**Ionisation energy, electron affinity and band gap computed for sheets that contain selenium**

The table below lists the ionisation energy, electron affinity and band gap of 9 sheets that contain selenium, all calculated with MS2 in VASP. Before the calculations, the structures were relaxed with a different method, PBE+D3(BJ).

```
crystal            form  ionisation energy (eV)  electron affinity (eV)  band gap (eV)
MoSeS          2 layers                   4.780                     3.7            1.0
BiSbTe2Se  single layer                   5.160                     4.4            0.8
MoSe2          3 layers                   5.165                     4.1            1.0
WMoSe2S2   single layer                   5.575                     4.0            1.6
ZrHfSe4        2 layers                   5.716                     5.2            0.5
ZrSe2          4 layers                   5.755                     5.3            0.4
ZnPbSe2        2 layers                   5.806                     4.6            1.2
GeSn2Se6   single layer                   6.021                     5.3            0.7
SnSe2          2 layers                   6.146                     5.2            0.9
```

As a rule, though not in every case, the crystals with a larger electron affinity are also those with a higher ionisation energy. BiSbTe2Se and WMoSe2S2 run against this tendency. Although the electron affinity of BiSbTe2Se is larger, 4.4 eV as against 4.0 eV, its ionisation energy (5.160 eV) is lower than that of WMoSe2S2 (5.575 eV).